## Calculated density of states near the Fermi level and work function of films that contain tantalum

Listed here are 9 films that contain tantalum with their density of states near the Fermi level and work function. The values come from calculations with PBE, run in SIESTA. Relaxed structures served as input, obtained beforehand with PBEsol.

```
crystal	crystal structure	film	DOS within 0.2 eV of the Fermi level (states/eV per atom)	work function (eV)
TaNb2WO8(010)	Cmm2	10.5 Å	0.40	4.0
Ta3CN2(010)	Amm2	9.2 Å	0.48	4.1
Ta2WSi6(001)	C222	19.6 Å	0.49	3.9
TaNbC2(11-20)	P-6m2	9.1 Å	0.56	3.5
TaN(11-20)	WC type	5.9 Å	0.56	4.0
TaNb3N4(100)	Imm2	4.4 Å	0.72	3.6
TiTaSi2(11-20)	P-6m2	5.8 Å	0.76	3.0
TaGe2(001)	Fddd	6.7 Å	0.95	4.2
TiTa2Si6(001)	C222	6.6 Å	0.95	4.0
```

In this set, the density of states near the Fermi level does not follow the work function in any recognizable way.